For 8 crystals that contain arsenic, the minimum optical phonon frequency, elastic constant C44, longitudinal speed of sound and density given here were computed with PBEsol, using the unnamed plane-wave code.

| crystal | structure | min. optical phonon at Γ (cm⁻¹) | C44 (GPa) | longitudinal speed of sound (km/s) | density (g/cm³) |
|---|---|---|---|---|---|
| Al4AsP3 | R3m | 67 | 38.80 | 7.2 | 2.7 |
| In3AsN2 | I-4m2 | 58 | 35.62 | 4.5 | 6.5 |
| Ga2In5As7 | R3m | 25 | 25.23 | 4.2 | 5.5 |
| TiVAs | P4/nmm | 104 | 68.42 | 6.1 | 6.3 |
| GaIn6As7 | R3 | 55 | 24.47 | 4.1 | 5.6 |
| B4AsP3 | R3m | 137 | 140.75 | 10.0 | 3.6 |
| In3AsP2 | I-4m2 | 53 | 39.86 | 4.5 | 5.1 |
| Al3AsN2 | I-4m2 | 131 | 83.05 | 7.4 | 3.7 |

The highest elastic constant C44 in the set belongs to B4AsP3 (140.75 GPa), and the lowest belongs to GaIn6As7 (24.47 GPa). As a rule, though with exceptions, a crystal whose elastic constant C44 is higher also has a higher longitudinal speed of sound. Compare TiVAs with Al4AsP3. The former has the higher elastic constant C44, 68.42 GPa against 38.80 GPa, but its longitudinal speed of sound is lower, 6.1 km/s against 7.2 km/s.